### Computed outward shift of the neighbours and defect formation energy for point defects in crystals that contain phosphorus

The following table contains calculated outward shift of the neighbours and defect formation energy for 12 point defects in crystals that contain phosphorus. The calculations were done with SevenNet-0 in SevenNet.

```
crystal,crystal structure,defect,mean outward shift of neighbours (Å),defect formation energy (eV)
FeNiP,P-62m,"Fe-on-Ni antisite, cell of 27 atoms",-0.041,-0.2
Al5Ga2As5P2,R3m,"As-on-P antisite (site 1 of 2), cell of 42 atoms",0.079,0.2
GeP,–,"P vacancy (site 3 of 3), sheet, cell of 35 atoms",-0.214,0.7
GaInSbP,P3m1,"P-on-In antisite, −2.4% biaxial strain in the (0001) plane, cell of 36 atoms",-0.210,0.9
GaInP2,P-4m2,"Ga-on-P antisite, cell of 32 atoms",0.064,1.3
Ga4As3P,I-42m,"Ga-on-As antisite (site 1 of 2), cell of 32 atoms",0.021,1.3
GaAlP2,I-42d,"P-on-Ga antisite, cell of 32 atoms",-0.032,1.4
Nb2AsP,Imm2,"Nb vacancy (next to 4 As and 2 P), +2% biaxial strain in the (001) plane, cell of 35 atoms",-0.063,1.9
AlP,zinc blende,"P vacancy, cell of 53 atoms",-0.347,2.5
AlGa2P3,I-4m2,"P vacancy (next to 4 Ga), cell of 29 atoms",-0.264,2.6
TaNbP4,Cm,"P-on-Ta antisite, cell of 36 atoms",0.066,2.7
NbP,I4_1md,"P vacancy, +1% biaxial strain in the (001) plane, cell of 35 atoms",-0.011,2.9
```

In this set, the outward shift of the neighbours is largest for the As-on-P antisite in Al5Ga2As5P2 and smallest for the P vacancy in AlP. The defect formation energy and the outward shift of the neighbours do not appear to be related in any clear way here. All defects considered here are neutral. I give their energies for atoms exchanged with the pure elements.